The table below lists volume per atom and lattice parameter b for 6 crystals of space group C2/m that contain bismuth, all calculated with RPBE in SIESTA.

```
crystal	volume per atom (Å³)	b (Å)
Bi	35.534	6.3244
Pb2BiSbS6	27.756	7.2783
Pb2BiAsS6	26.333	7.2165
Pb2BiPS6	24.652	6.9229
Pd3Bi2Se2	23.495	8.6472
Pd3BiSbSe2	22.760	8.5498
```

Of the crystals listed, Bi has the largest volume per atom, 35.534 Å³, and Pd3BiSbSe2 the smallest, 22.760 Å³. Crystals with a larger lattice parameter b tend to have a smaller volume per atom. Compared with Pb2BiPS6, Pb2BiSbS6 has a larger lattice parameter b, 7.2783 Å against 6.9229 Å. Even so, its volume per atom of 27.756 Å³ is larger than that of Pb2BiPS6, 24.652 Å³.